Below are formation energy, mean nearest-neighbour distance and density of 12 crystals that contain tantalum. They come from SevenNet-0 calculations run in SevenNet.

```
crystal,structure,formation energy (eV/atom),mean nearest-neighbour distance (Å),density (g/cm³)
YTaO4,P2/c,-3.3013,1.9924,7.3
LaTaO4,Cmc2_1,-3.2901,2.0405,7.5
HfTaO4,P4/mmm,-2.9274,2.1808,10.9
BaTaO3,cubic perovskite,-2.9136,2.2407,8.6
LiTaO3,R-3c,-2.7332,2.0001,7.1
TaZnO3,cubic perovskite,-1.9331,2.1646,7.6
TaPb2BiO6,P4/mmm,-1.5555,2.2457,9.5
Ca2TaN3,C2/m,-1.2576,2.2223,6.4
HfTaNbN3,Imm2,-1.2445,2.1897,12.1
Ta2WN3,Amm2,-0.6987,2.2132,15.1
TaNb2C3,P-3m1,-0.5694,2.2361,9.8
TaMnAlRu,F-43m,-0.5539,2.6426,10.6
```

Sorting by the formation energy roughly sorts the crystals by the mean nearest-neighbour distance as well, in the same direction. HfTaNbN3 and BaTaO3 go against the tendency. The formation energy is higher for HfTaNbN3, at −1.2445 eV/atom against −2.9136 eV/atom. Its mean nearest-neighbour distance is still smaller, at 2.1897 Å against 2.2407 Å. TaMnAlRu has the largest mean nearest-neighbour distance in the table, at 2.6426 Å. YTaO4 has the smallest, at 1.9924 Å.